For 11 crystals that contain oxygen we calculated the volume per atom and density with LDA, using VASP, and the results are collected in the table below. The mean atomic mass is not a result of the calculations but follows directly from the formula.

| crystal | volume per atom (Å³) | density (g/cm³) | mean atomic mass (u) |
|---|---|---|---|
| YScO3 (P6_3/mmc) | 12.97 | 4.66 | 36.4 |
| CO2 (Cmce) | 11.94 | 2.04 | 14.7 |
| SrO (CsCl type) | 14.17 | 6.07 | 51.8 |
| As2O3 (Fd-3m) | 14.59 | 4.50 | 39.6 |
| InGaZnO4 (R3m) | 11.36 | 6.55 | 44.8 |
| TiCO3 (R-3c) | 8.79 | 4.08 | 21.6 |
| CsLiMoO4 (F-43m) | 20.01 | 3.55 | 42.8 |
| SnO (rock salt) | 15.55 | 7.19 | 67.4 |
| KCdCO3F (P-6m2) | 13.29 | 4.12 | 32.9 |
| IrO2 (rutile) | 10.39 | 11.95 | 74.7 |
| PbTiO3 (P4mm) | 12.01 | 8.38 | 60.6 |

The mean atomic mass does not follow the volume per atom in any evident way here. A similar volume per atom, 11.94 Å³ for CO2 and 12.01 Å³ for PbTiO3, does not mean a similar mean atomic mass here: the values are 14.7 u and 60.6 u.